**Crystals of four elements: calculated mean nearest-neighbour distance and elastic constant C11**

We calculated the mean nearest-neighbour distance and elastic constant C11 of 9 crystals of four elements with PBE+D3 in SIESTA. The table gives the values. No calculation was needed for the mean atomic mass, which followed from the formula.

| crystal | structure | mean nearest-neighbour distance (Å) | mean atomic mass (u) | C11 (GPa) |
|---|---|---|---|---|
| Bi2IBrO2 | P4mm | 2.6902 | 109 | 106 |
| ZnCu2GeTe4 | I-42m | 2.5842 | 97 | 82 |
| K2Ag2TeSe | P4mm | 3.0523 | 83 | 48 |
| Ba2ZnHgO4 | P4/mmm | 2.1869 | 76 | 112 |
| Li2Ag2TeSe | P4mm | 2.7443 | 73 | 70 |
| ZnCu2GeSe4 | I-42m | 2.4138 | 73 | 86 |
| ZnCdSeS | P3m1 | 2.4446 | 72 | 88 |
| NaAgBrCl | R3m | 2.8351 | 62 | 42 |
| BaCaCl2F2 | R3m | 2.5842 | 48 | 63 |

The elastic constant C11 ranged from 42 GPa for NaAgBrCl to 112 GPa for Ba2ZnHgO4, so these two crystals had the lowest and the highest elastic constant C11 in the set. Across the table, the mean nearest-neighbour distance was generally smaller for crystals whose elastic constant C11 was higher. Comparing Bi2IBrO2 with ZnCu2GeSe4 went against the tendency: the elastic constant C11 of Bi2IBrO2 was higher (106 GPa against 86 GPa), yet its mean nearest-neighbour distance was larger (2.6902 Å against 2.4138 Å). Splitting the table gave a mean elastic constant C11 of 53 GPa for the 3 crystals that contain silver and of 90 GPa for the rest.